## Crystals that contain sulfur: band gap and volume per atom

For 14 crystals that contain sulfur, the band gap and volume per atom were calculated with rVV10. The calculations were run in the unnamed plane-wave code, and the results are collected in the table.

| crystal | structure | band gap (eV) | volume per atom (Å³) |
|---|---|---|---|
| MgPbS2 | P-6m2 | 0.00 | 29.87 |
| ZrWTe3S | P3m1 | 0.00 | 26.27 |
| Sn4Se7S | Cm | 0.22 | 26.63 |
| Ga2CuS4 | P-3m1 | 0.00 | 20.43 |
| Sc2Ge2S5 | P-3m1 | 1.08 | 21.40 |
| ScGeSnSbS5 | P3m1 | 0.67 | 23.24 |
| WMo2Te2Se2S2 | P3m1 | 0.00 | 22.50 |
| CS2 | Pbcn | 2.51 | 25.33 |
| SnS2 | CdI2 type | 0.99 | 23.59 |
| CdSnS2 | P4/mmm | 0.00 | 23.24 |
| Bi4Te2SeS3 | Pm | 0.77 | 30.32 |
| GaNiS2Br2 | Pmm2 | 0.00 | 22.04 |
| GePS3 | Pc | 2.13 | 22.95 |
| As2S3 | C2/m | 0.88 | 22.32 |

Although the volume per atom is nearly the same for ScGeSnSbS5 (23.24 Å³) and GePS3 (22.95 Å³), their band gap is not: 0.67 eV for ScGeSnSbS5, 2.13 eV for GePS3. Between volume per atom and band gap, no clear connection can be made out for these crystals.